This table contains 12 point defects in crystals that contain silicon with their distance to the site's neighbours and change in volume per atom, calculated with SevenNet-l3i5 in SevenNet 0.13.0.

| crystal | crystal structure | defect | mean distance to neighbours (Å) | change in volume (%) |
|---|---|---|---|---|
| TiSiO4 | F-43m | Al-doped, cell of 24 atoms | 1.7470 | -1.85 |
| MgSiO3 | Cmcm | Ge-doped, cell of 30 atoms | 1.9059 | 2.45 |
| Si3Ge3N8 | P-6 | Ga-doped, cell of 28 atoms | 1.9085 | 1.32 |
| Si3N4 | P6_3/m | 16.7% Nb | 1.9760 | 8.35 |
| SiC | R3m | 4.17% Al | 2.0063 | 0.67 |
| Zr3Si3N8 | R3 | Ge-doped, cell of 28 atoms | 2.3779 | 2.93 |
| ThOs2Si2 | I4/mmm | Ru-doped, cell of 25 atoms | 2.4172 | -0.04 |
| Si2Ge2SnC | P3m1 | 12.5% Ga | 2.4399 | 0.72 |
| Si2Ge3Sn | Cm | Al-doped, cell of 36 atoms | 2.5234 | 0.53 |
| PtSi | Pnma | 12.5% Al | 2.6651 | 0.22 |
| TiSi2 | Fddd | Ta-doped, −3% biaxial strain in the (010) plane, cell of 36 atoms | 2.6720 | 0.24 |
| CoPtSi2 | Pmc2_1 | 6.25% In | 2.6762 | 1.82 |

The largest change in volume per atom in the table is that of Si3N4 with 16.7% Nb (8.35 %), the smallest that of Al-doped TiSiO4 (-1.85 %). Distance to the site's neighbours and change in volume per atom show no clear relation in this table. Mean change in volume per atom: 4.20 % for the 3 crystals that contain nitrogen, 0.53 % for the rest. Similar distance to the site's neighbours does not imply similar change in volume per atom: Si3N4 with 16.7% Nb has 1.9760 Å and 8.35 %, SiC with 4.17% Al has 2.0063 Å and 0.67 %.